**Minimum direct gap, electron affinity and ionisation energy in films that contain oxygen**

This table covers 12 films that contain oxygen. It gives their minimum direct gap, electron affinity and ionisation energy, calculated with PBE. The program was SIESTA. The crystal structures were relaxed beforehand with a different method, PBEsol.

| crystal | crystal structure | film | minimum direct gap (eV) | electron affinity (eV) | ionisation energy (eV) |
|---|---|---|---|---|---|
| KAgSiO3(001) | C2/c | 10.0 Å | 2.424 | 1.544 | 3.8 |
| Ba2LaNbO6(010) | C2/m | 6.1 Å | 2.854 | 1.575 | 4.3 |
| Si5S2O8(100) | – | 10 Å, S at the surface | 1.629 | 3.622 | 4.4 |
| MgO(110) | rock salt | 6.0 Å | 2.021 | 2.409 | 4.4 |
| WSiO4(110) | I4_1md | 6.5 Å | 0.365 | 4.411 | 4.7 |
| Y2O3(100) | C2/m | 4.5 Å | 3.488 | 1.332 | 4.8 |
| LaScO3(001) | Pnma | 8.5 Å | 3.595 | 1.878 | 5.4 |
| NaNbO3(10-11) | R-3 | 17.7 Å | 3.939 | 2.391 | 6.2 |
| LiTaO3(11-20) | R3c | 5.1 Å | 3.882 | 2.354 | 6.2 |
| HfO2(100) | Pca2_1 | 5.2 Å | 4.105 | 3.135 | 7.2 |
| KClO4(001) | Pnma | 7.3 Å | 5.914 | 1.384 | 7.3 |
| MgTa2O6(001) | P4_2/mnm | 9.2 Å | 2.614 | 4.798 | 7.4 |

In most cases a larger minimum direct gap goes with a higher ionisation energy. This is a tendency, not a law. An exception: NaNbO3(10-11) has a larger minimum direct gap than MgTa2O6(001) (3.939 eV against 2.614 eV). Its ionisation energy is lower all the same (6.2 eV against 7.4 eV). Split the table. The 3 crystals that contain silicon average 1.473 eV in minimum direct gap. The others average 3.601 eV.